### Table of change in volume per atom and density of states near the Fermi level for point defects in crystals that contain zirconium

Values of change in volume per atom and density of states near the Fermi level for 11 point defects in crystals that contain zirconium are given below. They were computed with VASP 6.6.1 using PBEsol.

| crystal | crystal structure | defect | change in volume (%) | DOS within 0.4 eV of the Fermi level (states/eV per atom) |
|---|---|---|---|---|
| Zr2Al4C5 | R-3m | 8.33% In | 1.815 | 0.2 |
| ZrN | rock salt | 12.5% C | 1.051 | 0.3 |
| Zr4AlPb | P-6m2 | Sc-doped, cell of 36 atoms | 0.013 | 0.8 |
| Zr5Sb4 | P6_3/mcm | 5% Hf | −0.123 | 0.6 |
| ZrAlCu | Imma | 12.5% Hf | −0.259 | 0.9 |
| Zr3Hf2CN4 | R-3m | 11.1% Ta | −0.895 | 0.3 |
| ZrOsP | P-62m | 16.7% Ta | −1.143 | 0.4 |
| Zr2Hf2WC5 | R-3m | 20% N | −1.444 | 0.3 |
| Zr2SnC | P6_3/mmc | 25% Ga | −1.474 | 0.3 |
| Zr2N | rutile | 12.5% Nb | −2.167 | 0.5 |
| Zr2TiN3 | P2/m | 25% Nb | −2.197 | 0.4 |

Density of states near the Fermi level ranges from 0.2 states/eV per atom for Zr2Al4C5 with 8.33% In to 0.9 states/eV per atom for ZrAlCu with 12.5% Hf. Density of states near the Fermi level and change in volume per atom show no clear relation in this table. For the 4 entries that contain carbon, the mean density of states near the Fermi level is 0.3 states/eV per atom. It is 0.6 states/eV per atom for all other entries.